For 10 fluorine interstitials, we calculated the defect formation energy, gap between filled and empty levels and maximum atomic spin moment with PBEsol, using VASP 6.6.1. The results are collected in the table below.

```
crystal     crystal structure                            defect  defect formation energy (eV)  gap between filled and empty levels (eV)  max. spin moment of an atom (μB)
BN                zinc blende  F interstitial, cell of 55 atoms                         9.789                                       0.6                              0.50
NiF2                 P4_2/mnm  F interstitial, cell of 25 atoms                         3.262                                       0.2                              1.78
NiO                      R-3m  F interstitial, cell of 29 atoms                         1.501                                       0.1                              1.28
LiAsF6                    R-3  F interstitial, cell of 33 atoms                         1.449                                       1.3                              0.66
BeSO4                     I-4  F interstitial, cell of 31 atoms                         1.018                                       0.0                              0.19
Zr3HfO8                  Pmm2  F interstitial, cell of 25 atoms                         0.699                                       0.0                              0.08
SiO2                       P1  F interstitial, cell of 25 atoms                        -0.033                                       0.5                              0.66
Ca2Ti2MnO8               C2/m  F interstitial, cell of 27 atoms                        -0.533                                       0.0                              2.43
Sc3GaN4                 P-43m  F interstitial, cell of 33 atoms                        -1.471                                       0.0                              0.11
Li4NF                  I4_1/a  F interstitial, cell of 25 atoms                        -3.459                                       0.0                              0.21
```

As a rule, though not without exceptions, the crystals with the higher defect formation energies also show the larger gaps between filled and empty levels. Compared with the F interstitial in LiAsF6, the F interstitial in NiF2 has a higher defect formation energy (3.262 eV versus 1.449 eV) but a gap between filled and empty levels that is smaller (0.2 eV versus 1.3 eV), contrary to the general tendency. Only neutral defects are considered, and the pure elements serve as the source and sink for the exchanged atoms.